Here are 12 crystals that contain tellurium, with their densities as calculated with r2SCAN+D4 using VASP. The mean atomic mass is not a result of the calculations. It follows directly from the chemical formula.

| crystal | mean atomic mass (u) | density (g/cm³) |
|---|---|---|
| Rb2Te (antifluorite) | 99.5 | 3.20 |
| MgHgTe2 (P3m1) | 120.0 | 5.82 |
| Sb2Te2Se (R-3m) | 115.5 | 6.16 |
| Mg3Te2Se (P3m1) | 67.8 | 3.67 |
| Bi2Sb2Te3Se3 (C2/m) | 128.1 | 6.83 |
| AgTe3 (Im-3m) | 122.7 | 7.26 |
| Sb2Te2Se (R3m) | 115.5 | 6.22 |
| Zn4Te3Se (P3m1) | 90.4 | 5.61 |
| BiSbTe2S (R3m) | 123.6 | 6.68 |
| TeO3 (R-3c) | 43.9 | 6.43 |
| ZnCdTe2 (R3m) | 108.2 | 5.72 |
| BiSb3Te6 (Pm) | 134.0 | 6.61 |

Looking at density alone, AgTe3 leads with 7.26 g/cm³, and Rb2Te trails with 3.20 g/cm³. By and large, the higher the mean atomic mass, the higher the density. ZnCdTe2 and TeO3 go against this tendency. ZnCdTe2 has the higher mean atomic mass (108.2 u against 43.9 u), yet its density is lower than that of TeO3: 5.72 g/cm³ compared with 6.43 g/cm³. Although the atoms of ZnCdTe2 are heavier, it is the less dense of the two, because they take up more room: 31.42 Å³ per atom against 11.33 Å³ for TeO3. On average, the density comes to 6.71 g/cm³ for the 3 crystals that contain bismuth, and to 5.57 g/cm³ for the rest.